The table lists the band gap and mean nearest-neighbour distance of 20 single layers, calculated with MS2 in GPAW 26.7.0.

| crystal | band gap (eV) | mean nearest-neighbour distance (Å) |
|---|---|---|
| TaWTe4 | 0.0 | 2.721 |
| NiO | 0.0 | 1.903 |
| TlGeTe | 0.0 | 2.677 |
| GeTeSe | 0.0 | 2.631 |
| TaSeS | 0.0 | 2.508 |
| TaTe2 | 0.0 | 2.772 |
| Ta2SiS2 | 0.0 | 2.502 |
| TaS2 | 0.0 | 2.470 |
| TiSeS | 0.0 | 2.464 |
| FeCl2 | 0.0 | 2.464 |
| FeBr2 | 0.0 | 2.612 |
| FeI2 | 0.0 | 2.812 |
| GaSbSe3 | 0.6 | 2.664 |
| WTe2 | 1.2 | 2.702 |
| MoS2 | 1.7 | 2.406 |
| Ga2SeS | 2.6 | 2.409 |
| CdI2 | 2.9 | 2.992 |
| AlN | 3.2 | 1.797 |
| MgI2 | 4.2 | 2.923 |
| BN | 4.9 | 1.442 |

In this set, the mean nearest-neighbour distance is largest for CdI2 (2.992 Å) and smallest for BN (1.442 Å). For these crystals, knowing the mean nearest-neighbour distance says little about the band gap.